This table covers 12 crystals that contain hafnium. It gives their minimum direct gaps, calculated with SCAN. The program was VASP 6.6.1. The crystal structures were relaxed beforehand with a different method, r2SCAN. Mean atomic mass comes from the chemical formula alone, not from the calculations.

```json
[
  {"crystal": "Zr2HfS6 (P-3m1)", "mean atomic mass (u)": 61.48, "minimum direct gap (eV)": 0.552},
  {"crystal": "HfTi2SiO8 (C2/m)", "mean atomic mass (u)": 35.86, "minimum direct gap (eV)": 2.242},
  {"crystal": "HfSi3O8 (P2/m)", "mean atomic mass (u)": 32.56, "minimum direct gap (eV)": 2.278},
  {"crystal": "Ba3HfSn2O9 (P4/mmm)", "mean atomic mass (u)": 64.79, "minimum direct gap (eV)": 2.424},
  {"crystal": "Hf2N2O (C2/c)", "mean atomic mass (u)": 80.20, "minimum direct gap (eV)": 2.494},
  {"crystal": "HfSi5N8 (Pm)", "mean atomic mass (u)": 30.78, "minimum direct gap (eV)": 3.473},
  {"crystal": "ZrHf2O6 (Immm)", "mean atomic mass (u)": 60.47, "minimum direct gap (eV)": 4.020},
  {"crystal": "HfO2 (Pa-3)", "mean atomic mass (u)": 70.16, "minimum direct gap (eV)": 4.821},
  {"crystal": "ZrHfO4 (C2/m)", "mean atomic mass (u)": 55.62, "minimum direct gap (eV)": 4.888},
  {"crystal": "HfSiO4 (Ima2)", "mean atomic mass (u)": 45.10, "minimum direct gap (eV)": 5.043},
  {"crystal": "HfSiO4 (P2)", "mean atomic mass (u)": 45.10, "minimum direct gap (eV)": 5.136},
  {"crystal": "Hf2SiGeO8 (I-4)", "mean atomic mass (u)": 48.81, "minimum direct gap (eV)": 5.266}
]
```

The minimum direct gap ranges from 0.552 eV for Zr2HfS6 to 5.266 eV for Hf2SiGeO8. In this table the mean atomic mass and the minimum direct gap show no clear relation. Same mean atomic mass, nearly: 61.48 u for Zr2HfS6, 60.47 u for ZrHf2O6. The minimum direct gap, however, is 0.552 eV and 4.020 eV. These calculations do not show whether all of these crystals can be made. Some exist only on paper.